For 9 crystals that contain sulfur we compute the volume per atom and formation energy with PBEsol in the unnamed plane-wave code. The table gives the values. Unlike the other columns, the mean atomic mass results from the formula alone.

| crystal | volume per atom (Å³) | mean atomic mass (u) | formation energy (eV/atom) |
|---|---|---|---|
| Nb4P4SeS3 (C2) | 16.12 | 55.89 | -0.9163 |
| VIn2CS (P-6m2) | 18.56 | 64.93 | 0.2104 |
| InAgSeS (R3m) | 20.39 | 83.43 | -0.3522 |
| TaPbS2 (P6_3/mmc) | 21.19 | 113.07 | -0.9573 |
| Zn3Hg2S5 (R3m) | 21.51 | 75.76 | -0.5422 |
| In2Cu2TeSeS2 (P1) | 23.57 | 78.43 | -0.3709 |
| PbSeS (Ima2) | 24.55 | 106.08 | -0.3231 |
| Hg3TeS2 (P3m1) | 28.24 | 132.25 | -0.1451 |
| HgPbSeS (Pmm2) | 31.61 | 129.71 | -0.2101 |

In most cases a larger volume per atom comes with a higher mean atomic mass. A case that does not fit is the comparison of Zn3Hg2S5 (volume per atom 21.51 Å³, mean atomic mass 75.76 u) with InAgSeS (volume per atom 20.39 Å³, mean atomic mass 83.43 u), where the larger volume per atom is accompanied by a lower mean atomic mass. The 3 crystals that contain mercury have a mean volume per atom of 27.12 Å³, and the others have one of 20.73 Å³.